Films with (10-10) faces, density of states near the Fermi level, surface energy, work function and maximum atomic spin moment from calculation

For 8 films with (10-10) faces, density of states near the Fermi level, surface energy, work function and maximum atomic spin moment were computed at the PBEsol level using GPAW and are summarized in the table.

\begin{tabular}{lrrrrrr}
\hline
crystal & crystal structure & film & DOS within 0.2 eV of the Fermi level (states/eV per atom) & surface energy (J/m²) & work function (eV) & max. spin moment of an atom (μB) \\
\hline
Co2Rh(10-10) & P-3m1 & 8.9 Å & 1.259 & 2.9 & 4.8 & 1.834 \\
CoNi(10-10) & R-3m & 4.2 Å & 1.380 & 2.8 & 4.8 & 1.847 \\
TaCrC2(10-10) & R-3m & 3.6 Å & 0.632 & 2.7 & 4.3 & 1.313 \\
CoRh(10-10) & R-3m & 6.0 Å & 1.673 & 2.6 & 4.7 & 1.906 \\
Fe2Si(10-10) & P-3m1 & 10.1 Å & 0.772 & 2.6 & 4.7 & 2.476 \\
CoAg(10-10) & R-3m & 4.6 Å & 1.378 & 1.4 & 4.7 & 1.879 \\
CrPtSb2(10-10) & P-3m1 & 7.1 Å & 0.484 & 0.9 & 4.7 & 2.947 \\
MnCrTe2(10-10) & P-3m1 & 3.5 Å & 0.719 & 0.6 & 4.4 & 3.619 \\
\hline
\end{tabular}

The data show a general trend of surface energy falling with increasing maximum atomic spin moment. Compared with CoAg(10-10), Fe2Si(10-10) has a larger maximum atomic spin moment (2.476 μB against 1.879 μB), while its surface energy is higher (2.6 J/m² against 1.4 J/m²). Among the listed crystals, maximum atomic spin moment is largest for MnCrTe2(10-10) (3.619 μB) and smallest for TaCrC2(10-10) (1.313 μB). Averaged over the 4 crystals that contain cobalt, the maximum atomic spin moment is 1.867 μB. The other crystals average 2.589 μB.